Mercury-doped crystals: distance to the site's neighbours, substitution energy and change in volume per atom

For 18 mercury-doped crystals, distance to the site's neighbours, substitution energy and change in volume per atom were calculated with PBEsol in Quantum ESPRESSO, and the table gives the results.

```
crystal     crystal structure                                                               defect  mean distance to neighbours (Å)  substitution energy (eV)  change in volume (%)
ScZnAlO4                  R3m                                           Hg-doped, cell of 28 atoms                            2.138                     8.537                 4.388
LiZnN            half-Heusler                                           Hg-doped, cell of 48 atoms                            2.372                     5.213                 4.702
Ti4C3                    R-3m                                           Hg-doped, cell of 28 atoms                            2.383                     3.510                 1.601
AlInS3                    R32                                           Hg-doped, cell of 30 atoms                            2.862                     3.470                 2.145
Ga2InN3                  P3m1                                           Hg-doped, cell of 24 atoms                            2.208                     3.094                 0.328
Sc3InN4                I4/mmm                                           Hg-doped, cell of 32 atoms                            2.351                     2.842                 0.502
BPS4                      I-4                                           Hg-doped, cell of 30 atoms                            2.463                     2.254                 5.450
AlGa3PN3                 P3m1                                           Hg-doped, cell of 32 atoms                            2.247                     2.124                 1.693
AlGa2As2P               I-4m2                                           Hg-doped, cell of 30 atoms                            2.575                     1.943                 1.238
AlBP2                   P-4m2                                           Hg-doped, cell of 32 atoms                            2.444                     1.911                 0.468
AlInP2                    R3m                                           Hg-doped, cell of 28 atoms                            2.503                     1.394                -0.432
Ga2CdGeN4                 I-4  Hg-doped, +1.5% biaxial strain in the (001) plane, cell of 32 atoms                            2.240                     1.211                 0.310
InCuSe2                 I-42d                                           Hg-doped, cell of 32 atoms                            2.645                     0.886                -0.186
In2Au            antifluorite                                           Hg-doped, cell of 24 atoms                            2.921                     0.732                 1.727
Zn5Te4Se                  R3m                                           Hg-doped, cell of 40 atoms                            2.762                     0.721                 1.068
GaIn2SbAs2               P3m1                                           Hg-doped, cell of 24 atoms                            2.647                     0.666                 0.861
BaCd11               I4_1/amd                                           Hg-doped, cell of 24 atoms                            3.185                     0.028                 0.117
YZn                 CsCl type                                           Hg-doped, cell of 32 atoms                            3.113                    -0.519                 1.260
```

The substitution energy is highest for Hg-doped ScZnAlO4 and lowest for Hg-doped YZn. Crystals with a larger distance to the site's neighbours mostly have a lower substitution energy. An exception is Hg-doped AlInS3. Its distance to the site's neighbours, 2.862 Å, is larger than that of Hg-doped Ga2CdGeN4, 2.240 Å, but its substitution energy, 3.470 eV, is higher than the 1.211 eV of Hg-doped Ga2CdGeN4.